For 13 crystals that contain hafnium I computed the volume per atom, Debye temperature, Poisson's ratio and maximum zone-centre phonon frequency without LO shift using MACE-MPA-0 as implemented in MACE 0.3.16. The values are collected below. Calculations like these do not show whether all of these crystals can be made, and some of them exist only on paper.

```
crystal            volume per atom (Å³)  elastic Debye temperature (K)  Poisson's ratio  max. phonon at Γ, no LO shift (cm⁻¹)
Hf2WMoSi8 (C222)                 14.831                         494.16             0.26                                   341
HfSiO4 (Cmmm)                    10.190                         641.67             0.26                                   834
Hf4BiAsP2 (P-6m2)                20.085                         313.06             0.27                                   343
ZrHfNb2N4 (P3m1)                 11.307                         637.31             0.27                                   621
HfTiN (Pmn2_1)                   13.943                         436.98             0.29                                   498
ZrHf3N4 (Pmmm)                   11.801                         476.13             0.30                                   479
Hf3Ge3N8 (Pm)                    14.351                         316.77             0.31                                   746
HfV5CN5 (P3m1)                    9.604                         615.75             0.32                                   494
HfTiWC (R3m)                     15.129                         285.83             0.36                                   456
HfTa2NbO8 (Imm2)                 12.283                         426.90             0.36                                   671
CaHfO2 (R3m)                     16.790                         224.58             0.38                                   464
Zr2HfTaO8 (C222)                 14.104                         288.62             0.41                                   609
HfNbO4 (Pmn2_1)                  20.548                         230.65             0.41                                   668
```

I see the Poisson's ratio and the Debye temperature moving in opposite directions in most cases: a crystal with a higher Poisson's ratio usually has a lower Debye temperature. An exception I find is HfV5CN5, whose Poisson's ratio (0.32) is higher than that of Hf4BiAsP2 (0.27) while its Debye temperature (615.75 K) is higher than that of Hf4BiAsP2 (313.06 K). For the 5 entries that contain oxygen, the mean Poisson's ratio comes to 0.36, compared with 0.30 for all others.